This log entry collects the band gap, effective hole mass and effective electron mass of 6 crystals that contain magnesium, calculated at the PBEsol level in VASP 6.6.1.

```
crystal       structure  band gap (eV)  hole mass (mₑ)  electron mass (mₑ)
Ca2Mg4Bi3Sb        P3m1          0.638           0.136                 0.3
Mg3Ag2Se4         P-43m          0.709           0.207                 0.1
Mg2Zn2CdTe5          Pm          1.212           0.300                 0.1
MgZn2Cd3O6           Cm          0.437           0.312                 0.1
Mg2ZnCdSe2S2       C2/m          0.543           0.448                 0.3
MgIn2O4          spinel          1.902           1.367                 0.2
```

Knowing the band gap of a crystal here says little about its effective hole mass. At the top of the range sits MgIn2O4, with an effective hole mass of 1.367 mₑ. Ca2Mg4Bi3Sb is at the bottom with 0.136 mₑ.